The table below gives the Young's modulus, elastic constant C12 and transverse speed of sound of 18 crystals that contain tantalum, calculated with PET-OMat-S in UPET.

```
crystal              Young's modulus (GPa)  C12 (GPa)  transverse speed of sound (km/s)
TaMoC2 (P4/mmm)                        417     264.47                               3.8
Ta2MoC3 (P-3m1)                        430     186.35                               3.7
Ta4NbC4 (I4/m)                         406     172.72                               3.5
HfTaAlN3 (P3m1)                        319     170.52                               3.3
Ta3V2CrC6 (P-6)                        275     238.84                               3.3
TaNbCrN3 (P3m1)                        277     183.44                               3.2
TaCo2Ir (P4/mmm)                       387     223.49                               3.2
ScTaRu2 (Heusler)                      266     100.36                               3.1
TaAs (I4_1md)                          241     155.93                               2.8
Ti3TaC2 (P6_3/mmc)                     155     156.67                               2.8
Zr3Ta3NiGe2 (P-62m)                    186      99.88                               2.6
Ta2SiN (P4/mmm)                        206     272.23                               2.5
Ta2WMo3 (P4/mmm)                       234     163.45                               2.5
Ta3AlRu2 (P4/mmm)                      211     112.88                               2.5
TiTaSi2 (P4/mmm)                       111     165.35                               2.4
HfTaSi2 (P4/mmm)                       127     165.74                               2.2
TiTaMo (P3m1)                          135     155.65                               2.2
Ta3Mo2 (I4/mmm)                        154     156.52                               2.0
```

You will see that Young's modulus and transverse speed of sound tend to rise together: where the Young's modulus is higher, the transverse speed of sound is mostly higher as well. A counterexample is Ta2WMo3, which has a higher Young's modulus than Ti3TaC2 (234 GPa against 155 GPa) and still a transverse speed of sound that is lower (2.5 km/s against 2.8 km/s). The highest Young's modulus in the table belongs to Ta2MoC3, at 430 GPa, and the lowest to TiTaSi2, at 111 GPa.